Elemental crystals compared by mean nearest-neighbour distance, density and maximum zone-centre phonon frequency without LO shift

Below are the mean nearest-neighbour distance, density and maximum zone-centre phonon frequency without LO shift of 11 elemental crystals. Each value comes from a CHGNet 0.3.0 calculation carried out in the chgnet package.

<table>
<tr><th>crystal</th><th>mean nearest-neighbour distance (Å)</th><th>density (g/cm³)</th><th>max. phonon at Γ, no LO shift (cm⁻¹)</th></tr>
<tr><td>B (R-3m)</td><td>1.7319</td><td>2.456</td><td>1041</td></tr>
<tr><td>Si (Cmcm)</td><td>2.3496</td><td>2.104</td><td>375</td></tr>
<tr><td>Si (P6_3/mmc)</td><td>2.3634</td><td>2.293</td><td>410</td></tr>
<tr><td>Ge (C2/m)</td><td>2.4909</td><td>4.854</td><td>201</td></tr>
<tr><td>Ge (P6_3/mmc)</td><td>2.4915</td><td>5.053</td><td>185</td></tr>
<tr><td>Ge (diamond)</td><td>2.4935</td><td>5.053</td><td>157</td></tr>
<tr><td>Cu (Fd-3m)</td><td>2.4998</td><td>8.474</td><td>393</td></tr>
<tr><td>Re (hcp)</td><td>2.7563</td><td>20.515</td><td>87</td></tr>
<tr><td>Sn (diamond)</td><td>2.8822</td><td>5.348</td><td>137</td></tr>
<tr><td>Hf (hcp)</td><td>3.1622</td><td>13.246</td><td>93</td></tr>
<tr><td>Sr (P6_3/mmc)</td><td>4.2645</td><td>2.653</td><td>87</td></tr>
</table>

Crystals with a larger mean nearest-neighbour distance tend to have a lower maximum zone-centre phonon frequency without LO shift. Cu and Ge (C2/m) provide a counterexample. The mean nearest-neighbour distance of Cu is larger (2.4998 Å against 2.4909 Å), but the maximum zone-centre phonon frequency without LO shift of Cu is higher (393 cm⁻¹ against 201 cm⁻¹).